### Minimum direct gaps in crystals of space group R3m, calculated values

This entry gives minimum direct gaps for 8 crystals of space group R3m. The values come from r2SCAN+SOC calculations in the unnamed plane-wave code. Structures were relaxed with r2SCAN before these calculations. The mean atomic mass is given for reference. It follows directly from the formula.

| crystal | mean atomic mass (u) | minimum direct gap (eV) |
|---|---|---|
| Ga3In2As2P3 | 68.16 | 0.48 |
| AlGa4P4N | 44.38 | 0.57 |
| CuSiAsS | 49.65 | 0.61 |
| Al3In2As2P3 | 55.34 | 1.44 |
| Lu2YAlN4 | 65.23 | 1.47 |
| YSc2AlN4 | 32.73 | 1.73 |
| YAlGa2N4 | 38.92 | 1.81 |
| ScAlSb2O6 | 41.15 | 3.75 |

ScAlSb2O6 has the largest minimum direct gap in the table, 3.75 eV. Ga3In2As2P3 has the smallest minimum direct gap, 0.48 eV. The minimum direct gap mostly runs against the mean atomic mass. A higher mean atomic mass tends to mean a smaller minimum direct gap. Lu2YAlN4 goes against this: its mean atomic mass is higher than that of AlGa4P4N (65.23 u against 44.38 u), yet its minimum direct gap is larger (1.47 eV against 0.57 eV). Split the table by whether the crystals contain phosphorus. The 3 that do have a mean minimum direct gap of 0.83 eV. The others average 1.87 eV.